## Calculated elastic constant C12 and volume per atom for crystals that contain indium

Calculations with rev-vdW-DF2 in VASP 6.6.1 provide the elastic constant C12 and volume per atom of 14 crystals that contain indium, which are given in the table below.

| crystal | C12 (GPa) | volume per atom (Å³) |
|---|---|---|
| InN (wurtzite) | 99.8 | 15.833 |
| GaInTe2 (P-6m2) | 16.6 | 33.485 |
| GaInSe2 (R3m) | 20.6 | 27.229 |
| InSiTe3 (P-31m) | 23.8 | 31.178 |
| YIn (CsCl type) | 56.5 | 26.001 |
| AlInTe2 (P-6m2) | 17.5 | 33.764 |
| In2TeSe (R3m) | 17.4 | 32.992 |
| InGeTe3 (P-31m) | 23.1 | 31.915 |
| InPO3 (R3m) | 41.6 | 11.922 |
| In2TeSe (P6_3mc) | 16.5 | 33.176 |
| LiInO2 (P4/mmm) | 133.9 | 10.423 |
| In2SeS (R3m) | 21.6 | 28.162 |
| In2TeSe (P3m1) | 18.3 | 32.932 |
| Mg2In2Te2S3 (P-3m1) | 28.8 | 26.263 |

As the elastic constant C12 increases, the volume per atom mostly decreases. Compare InSiTe3 with GaInSe2. The elastic constant C12 is higher for InSiTe3 (23.8 GPa, against 20.6 GPa), while the volume per atom of InSiTe3 is larger (31.178 Å³, against 27.229 Å³). Likewise, AlInTe2 has a higher elastic constant C12 than In2TeSe (P6_3mc), 17.5 GPa as opposed to 16.5 GPa, but its volume per atom of 33.764 Å³ is larger than that of In2TeSe (P6_3mc), which is 33.176 Å³. The 8 crystals that contain tellurium have a mean elastic constant C12 of 20.2 GPa, while the others have one of 62.3 GPa.